Below are 15 crystals that contain iodine with their volume per atom, minimum optical phonon frequency and bulk modulus. All values were calculated with PET-OMAD-S using UPET.

<table>
<tr><th>crystal</th><th>volume per atom (Å³)</th><th>min. optical phonon at Γ (cm⁻¹)</th><th>bulk modulus (GPa)</th></tr>
<tr><td>TlPbI3 (cubic perovskite)</td><td>47.02</td><td>-45</td><td>19.55</td></tr>
<tr><td>CsSnI2Cl (Pmmm)</td><td>40.47</td><td>-44</td><td>17.44</td></tr>
<tr><td>K2IBr (P4/mmm)</td><td>39.34</td><td>33</td><td>12.96</td></tr>
<tr><td>Cs2GeI5Br (I4mm)</td><td>39.07</td><td>20</td><td>10.83</td></tr>
<tr><td>Tl2IBr (P4/mmm)</td><td>38.16</td><td>15</td><td>19.12</td></tr>
<tr><td>Pb4IBr7 (Cm)</td><td>36.98</td><td>16</td><td>16.41</td></tr>
<tr><td>CsGeI2Cl (Pmmm)</td><td>36.01</td><td>-151</td><td>20.75</td></tr>
<tr><td>Hg2AsI (R3m)</td><td>33.19</td><td>21</td><td>27.37</td></tr>
<tr><td>LiI (wurtzite)</td><td>31.77</td><td>26</td><td>14.44</td></tr>
<tr><td>NbSbAs2I2 (Imm2)</td><td>30.01</td><td>42</td><td>15.80</td></tr>
<tr><td>Ca2PI (R-3m)</td><td>28.53</td><td>68</td><td>33.73</td></tr>
<tr><td>BaSrIN (R3m)</td><td>28.28</td><td>55</td><td>38.95</td></tr>
<tr><td>BaIF (P4/nmm)</td><td>27.99</td><td>60</td><td>29.31</td></tr>
<tr><td>BaHI (P4/nmm)</td><td>27.58</td><td>63</td><td>25.90</td></tr>
<tr><td>LiIO3 (P6_3)</td><td>12.63</td><td>136</td><td>38.71</td></tr>
</table>

- The minimum optical phonon frequency and the volume per atom broadly run in opposite directions: crystals with a higher minimum optical phonon frequency generally have a smaller volume per atom.
- Compare K2IBr with CsGeI2Cl: the minimum optical phonon frequency is 33 cm⁻¹ against -151 cm⁻¹, so higher for K2IBr, while the volume per atom of K2IBr is larger, 39.34 Å³ against 36.01 Å³.
- Crystals that contain bromine (4 in the table) average 38.39 Å³ in volume per atom, and the rest 31.23 Å³.

Where a phonon frequency in the table is negative, it should be read as imaginary, and the structure is then not stable in this arrangement.